### Crystals that contain nickel and their formation energy and volume per atom

This table contains 6 crystals that contain nickel. Their formation energy and volume per atom were computed with PBE in Quantum ESPRESSO 7.5.

\begin{tabular}{lrrr}
\hline
crystal & structure & formation energy (eV/atom) & volume per atom (Å³) \\
\hline
Co3NiPd2O6 & C2/m & -0.839 & 10.269 \\
Al4Ni3Pt & P4/mmm & -0.703 & 12.772 \\
TiNiPt2Si4 & Pm & -0.547 & 14.799 \\
NiRuSi2 & P4/mmm & -0.435 & 12.027 \\
Ni2SiGe & P2\_1/c & -0.386 & 12.969 \\
NiPdGe2 & P2\_1/m & -0.368 & 15.197 \\
\hline
\end{tabular}

- Values of formation energy extend from −0.839 eV/atom, calculated for Co3NiPd2O6, up to −0.368 eV/atom, calculated for NiPdGe2.
- A larger volume per atom is in general accompanied by a higher formation energy.
- The tendency is not followed by Al4Ni3Pt and NiRuSi2. Although the volume per atom of Al4Ni3Pt is larger (12.772 Å³ against 12.027 Å³), its formation energy is lower than that of NiRuSi2 (−0.703 eV/atom against −0.435 eV/atom).
- For the 3 crystals that contain silicon, the mean formation energy amounts to −0.456 eV/atom. For all others it is −0.637 eV/atom.
- Nearly equal volume per atom (12.772 Å³ for Al4Ni3Pt, 12.969 Å³ for Ni2SiGe) does not imply similar formation energy here, as the values of −0.703 eV/atom and −0.386 eV/atom show.